The band gap and mean nearest-neighbour distance of films that contain oxygen

Below are calculated values of the band gap and mean nearest-neighbour distance for 10 films that contain oxygen. The method is PBEsol, and the program is the unnamed code.

| crystal | crystal structure | film | band gap (eV) | mean nearest-neighbour distance (Å) |
|---|---|---|---|---|
| BeO(101) | P4_2/mnm | 11.6 Å | 5.61 | 1.57 |
| Cu2O(111) | Pn-3m | 12.2 Å | 0.51 | 1.83 |
| LuGaO3(001) | C2/m | 17.9 Å | 1.66 | 1.90 |
| BaMoO4(001) | I4_1/a | 12.6 Å | 3.92 | 1.93 |
| LaTaO4(010) | P2/c | 11.3 Å | 3.85 | 1.98 |
| ZnCdO2(11-20) | P3m1 | 16.8 Å | 0.42 | 1.99 |
| Sc2O3(100) | C2/m | 16.9 Å | 3.77 | 2.03 |
| Mg3ZnO4(11-20) | R-3m | 4.5 Å | 0.67 | 2.03 |
| Cd2Ag3BiO6(010) | C2/m | 10.1 Å | 0.00 | 2.09 |
| In2Bi2S3O(100) | – | 12 Å, O at the surface | 0.00 | 2.44 |

At the top of the range in mean nearest-neighbour distance stands In2Bi2S3O(100), with 2.44 Å. At the bottom stands BeO(101), with 1.57 Å. Most crystals with a larger band gap have a smaller mean nearest-neighbour distance. The rule is not strict. The tendency fails for LaTaO4(010) and Cu2O(111). Of the two, LaTaO4(010) has the larger band gap, with 3.85 eV against 0.51 eV. But the mean nearest-neighbour distance of LaTaO4(010) is larger: 1.98 Å against 1.83 Å.